## On the mean nearest-neighbour distance and net spin moment per atom of films that contain manganese

Here I collect 9 films that contain manganese together with their mean nearest-neighbour distance and net spin moment per atom. All values come from my own PBEsol calculations in GPAW.

| crystal | crystal structure | film | mean nearest-neighbour distance (Å) | net moment per atom (μB) |
|---|---|---|---|---|
| Mn3Ge(110) | Fm-3m | 8.0 Å | 2.422 | 0.91 |
| MnHgTe2(11-20) | R3m | 6.8 Å | 2.679 | 1.24 |
| MnTe(110) | – | 10 Å, Mn at the surface | 2.719 | 2.16 |
| MnAlAu2(110) | Heusler | 8.9 Å | 2.710 | 1.01 |
| Ta2MnB6(11-20) | – | 9 Å, Mn at the surface | 1.941 | 0.28 |
| MnInNi2(110) | Heusler | 8.4 Å | 2.493 | 1.08 |
| Mn2AlB2(100) | Cmmm | 7.2 Å | 2.002 | 0.57 |
| MnGaCo2(110) | Heusler | 6.0 Å | 2.395 | 1.12 |
| MnAlGe(100) | P4/nmm | 9.6 Å | 2.477 | 0.75 |

Broadly, I see net spin moment per atom and mean nearest-neighbour distance rising and falling together here, in the sense that a larger net spin moment per atom tends to come with a larger mean nearest-neighbour distance. Compare MnGaCo2(110) and MnAlAu2(110). The net spin moment per atom is 1.12 μB for MnGaCo2(110) and 1.01 μB for MnAlAu2(110), the mean nearest-neighbour distance 2.395 Å and 2.710 Å. Here the crystal with the larger net spin moment per atom has the smaller mean nearest-neighbour distance, contrary to the trend. Of the crystals in the table, MnTe(110) has the largest mean nearest-neighbour distance (2.719 Å) and Ta2MnB6(11-20) the smallest (1.941 Å).